**Calculated entropy at 298 K and minimum optical phonon frequency for crystals of the Cu3Au type**

Below you will find 15 crystals of the Cu3Au type with their entropy at 298 K and minimum optical phonon frequency, all of them computed with PBEsol in VASP.

| crystal | entropy at 298 K (J/(K·mol of atoms)) | min. optical phonon at Γ (cm⁻¹) |
|---|---|---|
| Ni3Si | 25.19 | 209.31 |
| Ni3Ge | 28.94 | 171.91 |
| Ni3Sn | 31.11 | 146.12 |
| VIr3 | 32.59 | 124.17 |
| Ni3Pb | 35.09 | 112.65 |
| Cu3Au | 35.77 | 126.61 |
| YPd3 | 37.64 | 128.30 |
| Pd3Sn | 37.87 | 114.36 |
| PdPt3 | 39.12 | 127.90 |
| AgPt3 | 39.32 | 125.19 |
| AlAg3 | 39.48 | 97.27 |
| Ag3Pt | 40.14 | 117.65 |
| ZnPt3 | 40.24 | 112.02 |
| YIn3 | 44.21 | 95.67 |
| LaSn3 | 47.73 | 59.99 |

Crystals with a higher entropy at 298 K mostly have a lower minimum optical phonon frequency. This does not hold for PdPt3 and Ni3Pb. Although PdPt3 has a higher entropy at 298 K, 39.12 J/(K·mol of atoms) against 35.09 J/(K·mol of atoms), its minimum optical phonon frequency of 127.90 cm⁻¹ is higher than the 112.65 cm⁻¹ of Ni3Pb. The entropy at 298 K rises steadily along the series Ni3Si 25.19 J/(K·mol of atoms), Ni3Ge 28.94 J/(K·mol of atoms), Ni3Sn 31.11 J/(K·mol of atoms), Ni3Pb 35.09 J/(K·mol of atoms), in which one element descends its group of the periodic table.